# Crystals of space group P6_3/mmc compared by Poisson's ratio, effective hole mass, bulk modulus and Young's modulus

Listed below are 8 crystals of space group P6_3/mmc, each with its Poisson's ratio, effective hole mass, bulk modulus and Young's modulus, all calculated with r2SCAN as implemented in the unnamed plane-wave code.

<table>
<tr><th>crystal</th><th>Poisson's ratio</th><th>hole mass (mₑ)</th><th>bulk modulus (GPa)</th><th>Young's modulus (GPa)</th></tr>
<tr><td>GaInO3</td><td>0.316</td><td>1.60</td><td>197.76</td><td>218</td></tr>
<tr><td>MgWN2</td><td>0.194</td><td>0.37</td><td>278.72</td><td>512</td></tr>
<tr><td>Hf2SN2</td><td>0.309</td><td>0.45</td><td>179.81</td><td>206</td></tr>
<tr><td>Rb3Cr2Cl9</td><td>0.277</td><td>4.94</td><td>14.28</td><td>19</td></tr>
<tr><td>Si</td><td>0.216</td><td>0.26</td><td>96.92</td><td>165</td></tr>
<tr><td>Rb3Mo2Cl9</td><td>0.278</td><td>3.42</td><td>14.60</td><td>20</td></tr>
<tr><td>ZnWN2</td><td>0.309</td><td>0.65</td><td>289.42</td><td>331</td></tr>
<tr><td>Rb3W2Cl9</td><td>0.266</td><td>1.79</td><td>15.71</td><td>22</td></tr>
</table>

As a rule, though with some exceptions, the crystals with a higher Young's modulus are those with a smaller effective hole mass. One departure concerns ZnWN2 and Si. With a Young's modulus of 331 GPa, ZnWN2 exceeds Si (165 GPa), while its effective hole mass, at 0.65 mₑ, is larger than that of Si, at 0.26 mₑ.